Computed maximum atomic spin moments for a set of crystals that contain manganese

For 6 crystals that contain manganese we collect here the maximum atomic spin moments, obtained from calculations with SOGGA in VASP 6.6.1. These calculations start from structures previously relaxed with PBEsol. Unlike the other columns, the mean atomic mass is not calculated but read off from the formula.

| crystal | structure | mean atomic mass (u) | max. spin moment of an atom (μB) |
|---|---|---|---|
| Mn3FeIr12 | Im-3m | 157.96 | 2.51 |
| MnIr3 | Cu3Au type | 157.90 | 2.30 |
| MnAg3 | P4/mmm | 94.64 | 4.04 |
| Mn3Ga | Cu3Au type | 58.63 | 1.44 |
| Mn6AlGa | P4/mmm | 53.29 | 1.03 |
| Mn3Al | Cu3Au type | 47.95 | 1.51 |

The maximum atomic spin moment spans a range from 1.03 μB for Mn6AlGa to 4.04 μB for MnAg3. As a rule, crystals with a higher mean atomic mass also tend to have a larger maximum atomic spin moment, though the tendency is not strict. One exception is Mn3FeIr12: its mean atomic mass of 157.96 u is higher than that of MnAg3 (94.64 u), but its maximum atomic spin moment, 2.51 μB, is smaller than the 4.04 μB of MnAg3.